## Crystals that contain molybdenum: transverse speed of sound, longitudinal speed of sound and Poisson's ratio

The table lists the transverse speed of sound, longitudinal speed of sound and Poisson's ratio of 10 crystals that contain molybdenum, calculated with MACE-MPA-0 in MACE 0.3.16. The mean atomic mass is taken from the formula, so it is not an output of the calculations.

```
crystal       structure  mean atomic mass (u)  transverse speed of sound (km/s)  longitudinal speed of sound (km/s)  Poisson's ratio
TaMo3N4           P-3m1                    66                               4.2                               7.930             0.31
NbMo             P4/nmm                    94                               2.7                               5.965             0.38
NiMoSi     half-Heusler                    61                               2.6                               6.130             0.39
Hf4MoN5            R-3m                    88                               3.0                               5.737             0.32
CrMo3             Fm-3m                    85                               3.4                               6.817             0.34
CrMoP2            P-6m2                    52                               4.4                               7.478             0.24
Ru3Mo        Cu3Au type                   100                               3.8                               6.700             0.26
ReWMoO9            P3m1                    51                               3.6                               6.676             0.29
W3Mo2Si10          Fmmm                    68                               4.8                               8.014             0.23
TaW5Mo2              Pm                   162                               2.8                               5.617             0.33
```

The Poisson's ratio ranges from 0.23 for W3Mo2Si10 to 0.39 for NiMoSi. The transverse speed of sound and the Poisson's ratio tend to move in opposite directions: a higher transverse speed of sound usually goes with a lower Poisson's ratio. An exception is TaMo3N4, whose transverse speed of sound of 4.2 km/s is higher than that of Ru3Mo (3.8 km/s), while its Poisson's ratio, 0.31, is higher than that of Ru3Mo, 0.26.